This entry collects work function and density of states near the Fermi level for 8 films with (100) faces. None of the values is measured: I calculated all of them in GPAW with local orbitals with PBEsol.

```
crystal,crystal structure,film,work function (eV),DOS within 0.2 eV of the Fermi level (states/eV per atom)
TiRuO4(100),Cmmm,9.7 Å,5.944,0.56
PdPtSi2(100),Pmn2_1,3.5 Å,4.901,0.64
TiPdSi2(100),Pmn2_1,3.9 Å,4.604,0.68
TiPtGe2(100),Pmn2_1,5.5 Å,4.538,0.63
Pt6Si3GeSn2(100),–,"7 Å, Sn at the surface",4.452,0.34
Ti2Si3Ge(100),C2,8.4 Å,4.275,0.47
Pt4Si2GePb(100),–,"10 Å, Pb at the surface",3.933,0.27
Zr2Pt6Si3Ge(100),–,"7 Å, Zr at the surface",3.187,0.38
```

Where one crystal has a larger work function than another, its density of states near the Fermi level is usually higher too. The density of states near the Fermi level of TiRuO4(100) is lower than that of TiPdSi2(100) (0.56 states/eV per atom against 0.68 states/eV per atom), even though TiRuO4(100) has the larger work function (5.944 eV against 4.604 eV).

The work function hardly differs between TiPtGe2(100) (4.538 eV) and Pt6Si3GeSn2(100) (4.452 eV), yet the density of states near the Fermi level does: 0.63 states/eV per atom against 0.34 states/eV per atom. Among the crystals that contain germanium, 5 in all, the work function averages 4.077 eV. The remaining crystals average 5.150 eV.